The table below lists the mean nearest-neighbour distance and work function of 9 films that contain silicon, all calculated with PBEsol in GPAW.

```
crystal	crystal structure	film	mean nearest-neighbour distance (Å)	work function (eV)
Si2Ge3Pb(010)	Imm2	6.1 Å	2.474	4.8
MnCdCoSi(110)	P4mm	3.9 Å	2.444	4.6
NaGa3Si(100)	–	8 Å, Si at the surface	2.635	3.4
CoSi(001)	P2_13	11.0 Å	2.297	4.6
MgAlCuSi(001)	–	7 Å, Si at the surface	2.457	3.6
Si3C(11-20)	R3m	5.0 Å	1.982	5.1
CoAuSiGe(100)	Pmn2_1	7.1 Å	2.297	4.8
CaSi(001)	–	10 Å, Ca at the surface	2.729	3.5
NiRuSi2(001)	P2_1	9.1 Å	2.357	4.5
```

The largest work function belongs to Si3C(11-20) (5.1 eV) and the smallest to NaGa3Si(100) (3.4 eV). Where the work function is larger, the mean nearest-neighbour distance tends to be smaller. The trend does not hold for Si2Ge3Pb(010) and NiRuSi2(001). The work function of Si2Ge3Pb(010) (4.8 eV) exceeds that of NiRuSi2(001) (4.5 eV), while the mean nearest-neighbour distance of Si2Ge3Pb(010) (2.474 Å) is larger than the 2.357 Å of NiRuSi2(001).